Progress table: lattice parameter a and maximum zone-centre phonon frequency without LO shift of crystals of space group P4/mmm that contain sulfur

In this round I calculated lattice parameter a and maximum zone-centre phonon frequency without LO shift for 6 crystals of space group P4/mmm that contain sulfur using GPAW 26.7.0 with LDA, and I list the values here.

```
crystal	a (Å)	max. phonon at Γ, no LO shift (cm⁻¹)
Pb2SeS	4.199	98.5
Cd2SeS	3.851	209.8
SnPbSeS	4.146	116.6
AlPbS2F	4.747	502.9
GaCuS2	3.502	339.3
Ge4Se3S	3.863	198.9
```

I looked for a trend between lattice parameter a and maximum zone-centre phonon frequency without LO shift but found none that is clear in these data.